**Debye temperature and Young's modulus of crystals of space group P-43m**

The following Debye temperature and Young's modulus values were obtained from SIESTA 5.4.2 calculations with AM05. The set comprised 7 crystals of space group P-43m.

| crystal | elastic Debye temperature (K) | Young's modulus (GPa) |
|---|---|---|
| CuAg3Br4 | 98.19 | 11.68 |
| Cu3AgBr4 | 112.14 | 13.99 |
| Hg3PbS4 | 139.47 | 31.12 |
| NbCu3Te4 | 207.32 | 53.48 |
| NbCu3Se4 | 235.08 | 55.20 |
| NbCu3S4 | 306.16 | 66.43 |
| GaIn3P4 | 320.38 | 91.60 |

Of all entries, GaIn3P4 had the highest Debye temperature (320.38 K) and CuAg3Br4 the lowest (98.19 K). Ordering the table by Young's modulus and by Debye temperature gave the same sequence throughout. Down the series NbCu3S4 306.16 K, NbCu3Se4 235.08 K, NbCu3Te4 207.32 K, only one element changed, and the Debye temperature went down with each step. The mean Debye temperature was 249.52 K among the 3 crystals that contain niobium and 167.54 K among the rest.